# Computed density and band gap of crystals of space group Pm

For 9 crystals of space group Pm, the table gives the density and band gap that Quantum ESPRESSO yields at the PBE+D3(BJ) level.

| crystal | density (g/cm³) | band gap (eV) |
|---|---|---|
| BiSb3Te6 | 6.981 | 0.00 |
| InBiSb6Te12 | 6.818 | 0.00 |
| In4Se3S | 5.317 | 0.37 |
| AlGaIn2Te2Se2 | 5.204 | 0.23 |
| Al2GaInN4 | 5.144 | 1.68 |
| Ga4Se3S | 4.811 | 0.95 |
| NaSbBr2Cl2 | 3.514 | 1.80 |
| Al4Se3S | 3.293 | 1.20 |
| Al3B5N8 | 2.633 | 1.35 |

Replacing the element by the next one down its group, as in Al4Se3S 1.20 eV, Ga4Se3S 0.95 eV, In4Se3S 0.37 eV, decreases the band gap each time. Where the density is higher, the band gap is usually smaller. Al2GaInN4 and Al4Se3S run against this tendency: Al2GaInN4 has the higher density of the two (5.144 g/cm³ against 3.293 g/cm³), yet its band gap, 1.68 eV, is larger than that of Al4Se3S, 1.20 eV. NaSbBr2Cl2 and Al3B5N8 likewise break the pattern. NaSbBr2Cl2 shows the higher density, 3.514 g/cm³ compared with 2.633 g/cm³, but its band gap is larger, at 1.80 eV compared with 1.35 eV for Al3B5N8. AlGaIn2Te2Se2 and Al2GaInN4 have nearly the same density (5.204 g/cm³ and 5.144 g/cm³) but clearly different values of the band gap (0.23 eV and 1.68 eV).

PBE+D3(BJ) usually gives band gaps smaller than those found in measurements.